### Maximum gap near the Fermi level and maximum atomic spin moment in a set of point defects in crystals that contain oxygen

The maximum gap near the Fermi level and maximum atomic spin moment tabulated here were calculated for 10 point defects in crystals that contain oxygen. The calculations used HSE06 and were run in Quantum ESPRESSO. Structural relaxation was carried out separately, with r2SCAN, before the present calculations were run.

```
crystal	crystal structure	defect	max. gap near the Fermi level (eV)	max. spin moment of an atom (μB)
Sr2ZrTiO6	I4/m	16.7% N	0.73	0.619
ZrSiO4	I4_1/a	Zr vacancy, cell of 23 atoms	2.92	0.856
KLaTi2O6	P4/mmm	16.7% N	1.09	0.685
Sr3V2O8	R-3m	Rb-doped, cell of 52 atoms	3.43	0.089
Sc2TaNbO8	Immm	12.5% N	1.53	0.634
TiZn2O4	P4_322	H interstitial, cell of 29 atoms	2.77	0.371
Li3TaO4	I-43m	Li vacancy, cell of 31 atoms	5.24	0.189
Sr3P2O8	R-3m	Sr vacancy (6-fold site), cell of 51 atoms	6.69	0.115
Ta3NbO10	Cm	10% N	2.61	0.603
Ca3WO6	P2_1/c	8.33% Cl	2.81	0.400
```

At 0.856 μB, the maximum atomic spin moment of the Zr vacancy in ZrSiO4 exceeds that of every other entry, and at 0.089 μB, the maximum atomic spin moment of Rb-doped Sr3V2O8 is below all the rest. There is a general tendency for the maximum atomic spin moment to be smaller where the maximum gap near the Fermi level is larger, although the pattern is not strict. The Zr vacancy in ZrSiO4 and Sr2ZrTiO6 with 16.7% N illustrate an exception: the maximum gap near the Fermi level of the Zr vacancy in ZrSiO4 (2.92 eV) is larger than that of Sr2ZrTiO6 with 16.7% N (0.73 eV), but the maximum atomic spin moment of the Zr vacancy in ZrSiO4 (0.856 μB) is larger than that of Sr2ZrTiO6 with 16.7% N (0.619 μB).